# Calculated effective hole mass, effective electron mass and minimum direct gap for crystals that contain nitrogen

I used CP2K with LDA to calculate the effective hole mass, effective electron mass and minimum direct gap of the 14 crystals that contain nitrogen in this table. Before these calculations I had relaxed all crystal structures with PBEsol.

| crystal | hole mass (mₑ) | electron mass (mₑ) | minimum direct gap (eV) |
|---|---|---|---|
| Ga2InN3 (P3m1) | 0.309 | 0.1 | 0.4 |
| Sc3Al2InN6 (C2/m) | 0.288 | 0.3 | 0.7 |
| Ga4InBN6 (P3m1) | 0.578 | 0.2 | 0.9 |
| AlGa2In2N5 (Imm2) | 0.277 | 0.1 | 0.9 |
| ScInN2 (R3m) | 0.919 | 0.2 | 1.4 |
| ScInN2 (I4_1/amd) | 0.532 | 0.2 | 1.7 |
| Sc2Al3B3N8 (Pm) | 1.358 | 1.2 | 2.1 |
| YAlGa2N4 (Pm) | 2.153 | 0.2 | 2.1 |
| YSc3B2N6 (Cm) | 1.483 | 1.3 | 2.2 |
| Ga3AlN4 (Pm) | 0.565 | 0.2 | 2.4 |
| ScInN2 (R-3m) | 0.397 | 0.7 | 2.6 |
| ScAl2B2N5 (R3m) | 0.803 | 2.0 | 2.7 |
| Sc2Al3BN6 (Cm) | 3.948 | 1.3 | 3.0 |
| MgSiN2 (Pna2_1) | 1.332 | 0.4 | 4.6 |

On the whole, the effective electron mass is larger where the minimum direct gap is larger. An exception is MgSiN2: its minimum direct gap is larger than that of YSc3B2N6 (4.6 eV against 2.2 eV), yet its effective electron mass is smaller (0.4 mₑ against 1.3 mₑ). MgSiN2 has the largest minimum direct gap in the table, 4.6 eV, and Ga2InN3 has the smallest minimum direct gap, 0.4 eV. Averaged over the 7 crystals that contain indium, the minimum direct gap is 1.2 eV. For the rest it is 2.7 eV.